### Computed lattice parameter a, density and formation energy, crystals of space group Pa-3 that contain antimony

The following table holds calculated lattice parameter a, density and formation energy for 9 crystals of space group Pa-3 that contain antimony. We run all calculations with PBEsol in VASP 6.6.1.

```
crystal   a (Å)  density (g/cm³)  formation energy (eV/atom)
PtSb2    6.4594           10.809                      −0.505
AuSb2    6.6712            9.855                      −0.100
WSb2     6.6270            9.754                       0.812
PdSb2    6.4614            8.616                      −0.377
FeSb2    6.2518            8.137                       0.128
SiSb2    6.6347            6.177                       0.188
GaSb     7.4651            6.114                      −0.038
BaSb2    8.0890            4.779                      −0.180
AlSb     7.5175            4.651                      −0.026
```

In most cases, a higher density goes together with a smaller lattice parameter a. One departure is seen for AuSb2, whose density of 9.855 g/cm³ is higher than the 8.137 g/cm³ of FeSb2, while its lattice parameter a of 6.6712 Å is larger than the 6.2518 Å of FeSb2. Of all crystals in the table, BaSb2 has the largest lattice parameter a (8.0890 Å) and FeSb2 the smallest (6.2518 Å).